### Calculated defect formation energy and outward shift of the neighbours for point defects in crystals that contain platinum

This file holds defect formation energy and outward shift of the neighbours for 6 point defects in crystals that contain platinum. The values come from SevenNet-0+D3(BJ) calculations run in SevenNet 0.13.0.

| crystal | crystal structure | defect | defect formation energy (eV) | mean outward shift of neighbours (Å) |
|---|---|---|---|---|
| Hf2PtS6 | P-3m1 | Hf vacancy, cell of 35 atoms | 7.981 | -0.1 |
| Pt2SnS6 | P-3m1 | S-on-Sn antisite, cell of 36 atoms | 2.803 | -0.1 |
| CdPtF6 | R-3 | Cd vacancy, cell of 31 atoms | 5.755 | 0.0 |
| K4PtGeF12 | P-3m1 | K vacancy (site 2 of 2), cell of 35 atoms | 5.565 | 0.0 |
| PtSeS | P3m1 | Se vacancy (site 2 of 2), cell of 23 atoms | 1.086 | 0.1 |
| PtS2 | CdI2 type | S vacancy, cell of 26 atoms | 0.986 | 0.1 |

The defect formation energy is highest for the Hf vacancy in Hf2PtS6 and lowest for the S vacancy in PtS2. The values are 7.981 eV and 0.986 eV. In most cases, the outward shift of the neighbours is smaller where the defect formation energy is higher. This is a tendency, not a rule. Compare the Cd vacancy in CdPtF6 and the S-on-Sn antisite in Pt2SnS6. The Cd vacancy in CdPtF6 has the higher defect formation energy, 5.755 eV against 2.803 eV. But its outward shift of the neighbours is larger, 0.0 Å against -0.1 Å.

Only neutral defects are included. The energies assume exchange of atoms with the pure elements.